Computed electron affinity, minimum direct gap and ionisation energy for a set of films that contain silicon

Using VASP with LAK, I calculated the electron affinity, minimum direct gap and ionisation energy of 9 films that contain silicon, and these are the values. I used structures that had been relaxed beforehand with PBEsol.

```
crystal,crystal structure,film,electron affinity (eV),minimum direct gap (eV),ionisation energy (eV)
ZrSiC2(11-20),R3m,9.9 Å,2.8,1.16,3.771
Si3Sn(11-20),P3m1,"6.0 Å, H-capped",2.8,2.83,5.345
SiGe(110),zinc blende,"9.8 Å, H-capped",3.1,1.67,4.774
SiSn(110),zinc blende,"10.6 Å, H-capped",3.1,1.62,4.749
SiGe3(11-20),P3m1,"11.9 Å, H-capped",3.2,1.71,4.619
Si5Sn(010),Imm2,"11.9 Å, H-capped",3.4,1.12,4.512
Si3N4(0001),P6_3/m,5.8 Å,3.5,2.92,6.436
SiO2(10-10),P3_121,10.0 Å,3.7,4.52,8.183
Si2SeO3(0001),–,"7 Å, Se at the surface",3.9,2.92,6.793
```

Of all entries, SiO2(10-10) shows the highest ionisation energy, at 8.183 eV, while the lowest ionisation energy belongs to ZrSiC2(11-20), at 3.771 eV. Broadly, the minimum direct gap rises with the ionisation energy across the table, though not in every case. This does not hold for SiGe(110) and SiGe3(11-20). With 4.774 eV against 4.619 eV, SiGe(110) has the higher ionisation energy, yet its minimum direct gap is smaller: 1.67 eV against 1.71 eV.